Listed below are the elastic constant C11, elastic constant C13 and volume per atom of 11 crystals that contain oxygen, as calculated with MACE-MPA-0 in MACE 0.3.16.

| crystal | C11 (GPa) | C13 (GPa) | volume per atom (Å³) |
|---|---|---|---|
| ZrNbPb2O6 (P4mm) | 197.68 | 86.61 | 14.672 |
| CaZnO2 (P-6m2) | 136.42 | 62.46 | 14.345 |
| TiPbSeO2 (P4/mmm) | 219.65 | 27.33 | 16.688 |
| Zn2SiSnO6 (R-3) | 285.61 | 86.24 | 10.664 |
| MgZn4SnO6 (P3m1) | 151.92 | 62.48 | 13.298 |
| NbSiO4 (I4_1md) | 355.73 | 170.04 | 10.197 |
| HgPb2B2O6 (R-3m) | 136.69 | 51.57 | 14.051 |
| LuBiO3 (P3m1) | 197.98 | 106.65 | 14.145 |
| BaCa3Sb2O (I4mm) | 78.61 | 20.89 | 28.653 |
| La4Zr2HfO12 (R-3) | 280.61 | 89.65 | 13.984 |
| Zn2GeO3 (P3m1) | 109.18 | 45.24 | 13.940 |

The highest elastic constant C11 in the table belongs to NbSiO4, at 355.73 GPa, and the lowest to BaCa3Sb2O, at 78.61 GPa. As a tendency, elastic constant C13 and elastic constant C11 rise together. Entries with a higher elastic constant C13 generally show a higher elastic constant C11. Against this tendency, CaZnO2 has a higher elastic constant C13 than TiPbSeO2 (62.46 GPa against 27.33 GPa) but a lower elastic constant C11 (136.42 GPa against 219.65 GPa). In the comparison of LuBiO3 with Zn2SiSnO6, the tendency breaks down as well. The elastic constant C13 is higher for LuBiO3 (106.65 GPa) than for Zn2SiSnO6 (86.24 GPa), but the elastic constant C11 of LuBiO3, 197.98 GPa, is lower than the 285.61 GPa found for Zn2SiSnO6.